Below are the net spin moment per atom, density and mean nearest-neighbour distance of 6 crystals that contain aluminium. All values come from PBE calculations run in VASP 6.6.1. Whether each of these crystals can be made is not shown by such calculations. Some exist only on paper.

```
crystal            net moment per atom (μB)  density (g/cm³)  mean nearest-neighbour distance (Å)
MnAl3O6 (R3)                          0.400            4.207                                1.890
LuAl2FeO6 (R32)                       0.500            6.454                                1.928
LaTiAl2O6 (P-3m1)                     0.100            4.715                                1.940
Mn6AlGaC2 (Fm-3m)                     0.791            6.793                                2.059
AlCo (Imma)                           0.000            5.901                                2.454
MnAlFe2 (Heusler)                     0.503            7.059                                2.455
```

The largest net spin moment per atom in the table belongs to Mn6AlGaC2, at 0.791 μB, and the smallest to AlCo, at 0.000 μB. The net spin moment per atom and the density tend to rise together: a larger net spin moment per atom usually goes with a higher density. Compare MnAl3O6 and AlCo: the net spin moment per atom is 0.400 μB for MnAl3O6 and 0.000 μB for AlCo, while the density is 4.207 g/cm³ and 5.901 g/cm³. So the crystal with the larger net spin moment per atom here has the lower density.